Point defects in crystals that contain aluminium: maximum gap near the Fermi level, distance to the site's neighbours and change in volume per atom

For 10 point defects in crystals that contain aluminium, the maximum gap near the Fermi level, distance to the site's neighbours and change in volume per atom were calculated with PBE+D3(BJ). The calculations were done in GPAW. The table shows the results.

| crystal | crystal structure | defect | max. gap near the Fermi level (eV) | mean distance to neighbours (Å) | change in volume (%) |
|---|---|---|---|---|---|
| AlN | wurtzite | 25% C | 2.416 | 2.0003 | 4.2 |
| AlP | wurtzite | Se-doped, cell of 36 atoms | 1.947 | 2.5137 | 0.6 |
| AlAsSe2S2 | P-4 | Si-doped, cell of 24 atoms | 1.127 | 2.2256 | -2.8 |
| GaAlN2 | P3m1 | 25% Sn | 0.872 | 2.1853 | 4.4 |
| Al4Se3S | P3m1 | 25% Sn | 0.745 | 2.6604 | 0.9 |
| Al4SeS3 | P3m1 | Pb-doped, cell of 32 atoms | 0.736 | 2.9231 | -0.9 |
| Al2SeS | P-6m2 | 12.5% P | 0.653 | 2.2981 | -0.9 |
| Al2Se2BrCl | Pmm2 | 6.25% Sb, −1.2% biaxial strain in the (001) plane | 0.514 | 2.6797 | 1.0 |
| AlBPN | P-6m2 | 25% Ti, +1.5% biaxial strain in the (0001) plane | 0.449 | 1.8973 | -5.1 |
| Al2Ga6TeSe7 | P3m1 | 16.7% Si | 0.201 | 2.4492 | -0.3 |

Knowing the distance to the site's neighbours of a crystal in this table does not help much to guess its maximum gap near the Fermi level. The mean distance to the site's neighbours differs between two groups. It is 2.0276 Å for the 3 crystals that contain nitrogen. It is 2.5357 Å for the others.